For 11 crystals that contain selenium, the table gives the minimum direct gaps as calculated with HSEsol in the unnamed code. Structural relaxation was carried out beforehand with PBEsol. The mean atomic mass follows from the formula and is not a calculated result.

```
crystal             mean atomic mass (u)  minimum direct gap (eV)
VBiSe4 (P2_1/m)                    95.97                      1.5
Zn4Se3S (R3m)                      66.31                      2.4
GaCuSe2 (I-42d)                    72.80                      1.3
Cd2SeS (P4/mmm)                    83.96                      1.4
GaCu2BiSe4 (I-4)                   90.21                      1.9
Na2LiCuSe2 (P-6m2)                 45.73                      1.5
Mg2Hg2TeSe3 (Pm)                  101.79                      0.9
Mg3Zn2CdSe6 (P31m)                 65.83                      2.5
Hg2Pb2TeSe3 (Pm)                  147.51                      1.2
Zn3Be2SeS4 (R3m)                   42.14                      3.2
Zn4TeSe3 (R3m)                     78.25                      1.4
```

- Crystals with a larger minimum direct gap tend to have a lower mean atomic mass.
- One exception is VBiSe4, whose minimum direct gap (1.5 eV) is larger than that of GaCuSe2 (1.3 eV) while its mean atomic mass (95.97 u) is higher than that of GaCuSe2 (72.80 u).
- The minimum direct gap is largest for Zn3Be2SeS4 (3.2 eV) and smallest for Mg2Hg2TeSe3 (0.9 eV).